# Crystals that contain phosphorus: density and volume per atom

This log entry collects the density and volume per atom of 18 crystals that contain phosphorus, calculated at the PBE level in the unnamed plane-wave code. Mean atomic mass comes from the chemical formula, not from the calculations.

| crystal | structure | density (g/cm³) | volume per atom (Å³) | mean atomic mass (u) |
|---|---|---|---|---|
| BP | CsCl type | 3.5 | 10.02 | 20.9 |
| B2P3 | P4mm | 2.8 | 13.49 | 22.9 |
| AlB3P4 | P-4m2 | 2.8 | 13.76 | 22.9 |
| Al2B3P5 | I-4m2 | 2.7 | 15.09 | 24.1 |
| Al5P2 | Cmmm | 2.5 | 18.41 | 28.1 |
| Si5P2 | P-3m1 | 2.2 | 22.26 | 28.9 |
| SiP5 | Cm | 3.1 | 16.54 | 30.5 |
| GaP4 | P6/mmm | 3.7 | 17.31 | 38.7 |
| CuP3 | Cu3Au type | 4.6 | 14.24 | 39.1 |
| Ca3AsP | Pm-3m | 2.5 | 30.35 | 45.2 |
| SnP4 | Pm-3m | 3.3 | 24.67 | 48.5 |
| ZnGeP2 | chalcopyrite | 4.0 | 20.50 | 50.0 |
| Zn2P | I4/mmm | 5.6 | 15.92 | 53.9 |
| NbIn2P3 | P4mm | 5.7 | 20.31 | 69.2 |
| In3P2 | Cm | 5.2 | 25.95 | 81.3 |
| BiP2 | P4/mbm | 5.9 | 25.59 | 90.3 |
| PTe2 | P6/mmm | 6.3 | 24.95 | 95.4 |
| TaPTe | P4/mmm | 8.2 | 22.91 | 113.2 |

At the top of the range sits Ca3AsP, with a volume per atom of 30.35 Å³. BP is at the bottom with 10.02 Å³. Sorting by volume per atom roughly sorts by mean atomic mass as well, with a larger volume per atom usually meaning a higher mean atomic mass.

Not every pair follows the tendency. The volume per atom of Si5P2 is larger than that of Zn2P (22.26 Å³ versus 15.92 Å³), while its mean atomic mass of 28.9 u is lower than the 53.9 u of Zn2P. Although SnP4 and PTe2 hardly differ in volume per atom (24.67 Å³ versus 24.95 Å³), their mean atomic mass values, 48.5 u and 95.4 u, are clearly different. The 4 crystals that contain boron have a mean volume per atom of 13.09 Å³, against 21.42 Å³ for the rest.